This table contains 9 point defects in crystals that contain selenium. Their change in volume per atom, substitution energy and distance to the site's neighbours were computed in Quantum ESPRESSO with PBEsol.

```
crystal      crystal structure                      defect  change in volume (%)  substitution energy (eV)  mean distance to neighbours (Å)
Zn2Cd4Se3S3               P3m1   P-doped, cell of 36 atoms                -0.127                     2.275                             2.47
ZnCd3Se4                 P-43m  Sb-doped, cell of 32 atoms                 1.165                     2.247                             2.68
Zn2Cd4Se5S                P3m1  Au-doped, cell of 36 atoms                 0.382                     2.096                             2.57
Pb4SeS3                 P4/mmm   P-doped, cell of 32 atoms                -0.803                     1.728                             2.90
ZnIn2Se4                   I-4  Hg-doped, cell of 35 atoms                -0.716                     1.681                             2.64
RbKSe3                      P1  Sb-doped, cell of 30 atoms                 4.055                     1.299                             2.56
Zn4Cd2SeS5                P3m1  Ag-doped, cell of 36 atoms                -0.996                     1.172                             2.51
Hg3Te2Se                 I-4m2   S-doped, cell of 30 atoms                -0.810                     0.117                             2.59
Hg2TeSe                    R3m  Zn-doped, cell of 28 atoms                -1.696                    -0.695                             2.58
```

A tendency is seen for the substitution energy to rise with the change in volume per atom: a larger change in volume per atom mostly goes with a higher substitution energy. Against the trend, a larger change in volume per atom is found for Sb-doped RbKSe3 than for P-doped Zn2Cd4Se3S3 (4.055 % and -0.127 %), whereas the substitution energy of Sb-doped RbKSe3 is lower: 1.299 eV, compared with 2.275 eV. The 5 crystals that contain zinc have a mean substitution energy of 1.894 eV. For the others, the mean is 0.612 eV. All defects are neutral. Their energies are given for atoms exchanged with the pure elements.